Calculated band gap, density and mean nearest-neighbour distance of crystals that contain oxygen

This table brings together 9 crystals that contain oxygen and reports their band gap, density and mean nearest-neighbour distance, which we compute with PW91 in SIESTA. Measured band gaps are usually larger than those that PW91 gives.

\begin{tabular}{lrrr}
\hline
crystal & band gap (eV) & density (g/cm³) & mean nearest-neighbour distance (Å) \\
\hline
AlGaO3 (Cm) & 2.8 & 4.652 & 1.848 \\
ZrSiO4 (F-43m) & 5.2 & 2.123 & 1.696 \\
ZrSnPb2O6 (R3m) & 2.8 & 8.105 & 2.155 \\
NbW2O8 (Cmmm) & 0.0 & 7.477 & 1.951 \\
Si3GeO8 (P-4) & 5.0 & 2.692 & 1.658 \\
NaTlO2 (R-3m) & 0.6 & 7.544 & 2.392 \\
Cu2PbO2 (C2/c) & 0.6 & 7.855 & 1.967 \\
Si3GeO8 (Pmmm) & 3.2 & 4.607 & 1.805 \\
WClO2 (P4/mmm) & 0.0 & 5.848 & 2.044 \\
\hline
\end{tabular}

- A mean band gap of 4.5 eV characterizes the 3 crystals that contain silicon, while the remaining crystals average 1.1 eV.
- Crystals with a larger band gap tend to have a smaller mean nearest-neighbour distance.
- ZrSnPb2O6 and NbW2O8 run against this trend: ZrSnPb2O6 has the larger band gap (2.8 eV against 0.0 eV), yet its mean nearest-neighbour distance is larger, 2.155 Å against 1.951 Å.